The following table gives the density and volume per atom of 11 crystals of three elements. The values are results of PET-OMAD-S calculations carried out in UPET. Mean atomic masses were obtained from the formulae rather than computed.

| crystal | structure | density (g/cm³) | mean atomic mass (u) | volume per atom (Å³) |
|---|---|---|---|---|
| Hf3SnO8 | P-43m | 9.9 | 65 | 10.91 |
| Ga3InO6 | Cm | 6.0 | 42 | 11.66 |
| Zn3MoN4 | Pm | 5.9 | 44 | 12.27 |
| BaPbS2 | R-3m | 5.9 | 102 | 28.86 |
| MgPbS2 | Pmmn | 5.7 | 74 | 21.71 |
| Ga2SbAs | Pmm2 | 5.5 | 84 | 25.49 |
| Mg3Cu3Sb4 | P-43m | 5.2 | 75 | 23.86 |
| MgAl2Cu | Cmcm | 3.6 | 35 | 16.15 |
| BPC2 | Pmm2 | 3.3 | 16 | 8.24 |
| SiGeO4 | P6_3mc | 2.4 | 27 | 18.91 |
| Mg5SeS4 | I-4m2 | 2.4 | 33 | 23.23 |

On the whole, the volume per atom is larger where the mean atomic mass is higher. An exception is Hf3SnO8: its mean atomic mass is higher than that of SiGeO4 (65 u against 27 u), yet its volume per atom is smaller (10.91 Å³ against 18.91 Å³). BaPbS2 shows the largest volume per atom in the table (28.86 Å³), BPC2 the smallest (8.24 Å³). Averaged over the 3 crystals that contain sulfur, the volume per atom is 24.60 Å³, against 15.94 Å³ for the others.